**Bulk modulus and basal-plane phonon-limited resistivity at 300 K for a set of crystals that contain vanadium**

Calculations with PBEsol in the unnamed code were carried out for 11 crystals that contain vanadium, and the resulting bulk modulus and basal-plane phonon-limited resistivity at 300 K are tabulated below.

```
crystal            bulk modulus (GPa)  basal-plane phonon-limited resistivity at 300 K (μΩ cm)
V2CN (P-6m2)                   273.40                                                    28.16
V2InN (P6_3/mmc)               172.17                                                    27.28
Ta3VN2 (P3m1)                  275.69                                                    18.23
Ta2VN3 (P-6)                   305.62                                                    17.00
VMo2SiC4 (P3m1)                211.63                                                    62.48
TaVC2 (R3m)                    221.25                                                    28.05
VSiGe (I4mm)                   164.27                                                    11.03
TiTaVN3 (P-6)                  292.93                                                    32.26
VMoN2 (P312)                   365.53                                                    21.10
Ti2VC3 (I4/mmm)                286.03                                                    34.14
Ti2Ta2VN5 (P-6m2)              319.40                                                    35.53
```

No clear relation between the bulk modulus and the basal-plane phonon-limited resistivity at 300 K can be seen in this table. A mean basal-plane phonon-limited resistivity at 300 K of 38.21 μΩ cm is obtained for the 4 crystals that contain carbon, and one of 23.20 μΩ cm for the rest.